For 9 crystals that contain sulfur, I calculated the band gap, density and volume per atom with r2SCAN in VASP, and the results are in the table below.

| crystal | band gap (eV) | density (g/cm³) | volume per atom (Å³) |
|---|---|---|---|
| Ni3Pb2S2 (R-3m) | 0.00 | 8.7 | 17.774 |
| CdHg2Se2S (Imm2) | 0.00 | 6.9 | 28.215 |
| Sn8Pb2Te8SeS (Cmmm) | 0.00 | 6.6 | 31.591 |
| La2SO2 (P-3m1) | 3.39 | 5.7 | 19.801 |
| Cd5TeSeS3 (Imm2) | 0.94 | 5.1 | 27.914 |
| La2S3 (P-3m1) | 2.64 | 4.6 | 26.855 |
| Ga2S3 (C2/m) | 1.01 | 4.0 | 19.475 |
| Cs2RbKS6 (Cm) | 1.74 | 3.0 | 31.918 |
| Mg2SeS (Cm) | 3.59 | 2.7 | 24.319 |

The highest density belongs to Ni3Pb2S2 (8.7 g/cm³), while Mg2SeS has the lowest (2.7 g/cm³). There is a tendency for a higher density to come with a smaller band gap. Compare La2SO2 with Ga2S3. The density of La2SO2 is higher (5.7 g/cm³ against 4.0 g/cm³), and still its band gap of 3.39 eV is larger than that of Ga2S3, which is 1.01 eV.